In this table, 12 crystals of four elements appear with their shear modulus, minimum direct gap, volume per atom and elastic constant C12. None of the numbers were measured. All were calculated with WC in SIESTA.

\begin{tabular}{lrrrrr}
\hline
crystal & structure & shear modulus (GPa) & minimum direct gap (eV) & volume per atom (Å³) & C12 (GPa) \\
\hline
Sr3ZrTi2O9 & P-3m1 & 110 & 2.4 & 12.6 & 105.1 \\
ScInCu2O4 & P-3m1 & 35 & 1.0 & 13.2 & 75.2 \\
Sr2ZrPbO6 & P4/mmm & 77 & 1.8 & 14.8 & 116.2 \\
CsKHfF6 & P3m1 & 11 & 7.5 & 17.3 & 23.4 \\
CsHfTlF6 & P3m1 & 10 & 5.9 & 17.5 & 31.9 \\
NaLiCu2Se2 & P4mm & 20 & 0.4 & 17.6 & 10.0 \\
ZnCu2SiS4 & I-4 & 35 & 1.8 & 17.7 & 80.6 \\
CaCdPF & P4/nmm & 30 & 1.3 & 17.8 & 29.9 \\
Ga3CuP2Se2 & P-4m2 & 37 & 0.4 & 21.3 & 34.5 \\
Zn3CdSeS3 & P3m1 & 23 & 0.8 & 21.6 & 52.9 \\
ZnAlPSe & R3m & 37 & 2.1 & 21.7 & 48.5 \\
Mg2HgTe2Se & P3m1 & 12 & 0.8 & 31.9 & 34.3 \\
\hline
\end{tabular}

As a tendency, shear modulus and elastic constant C12 rise together. Entries with a higher shear modulus generally show a higher elastic constant C12. For NaLiCu2Se2 and CsHfTlF6 the tendency is reversed: shear modulus 20 GPa against 10 GPa, elastic constant C12 10.0 GPa against 31.9 GPa, so NaLiCu2Se2 has the higher shear modulus but the lower elastic constant C12.

For the crystals that contain oxygen, 3 in number, the mean shear modulus is 74 GPa. The rest come to 24 GPa. The highest shear modulus in the table belongs to Sr3ZrTi2O9, at 110 GPa, and the lowest to CsHfTlF6, at 10 GPa.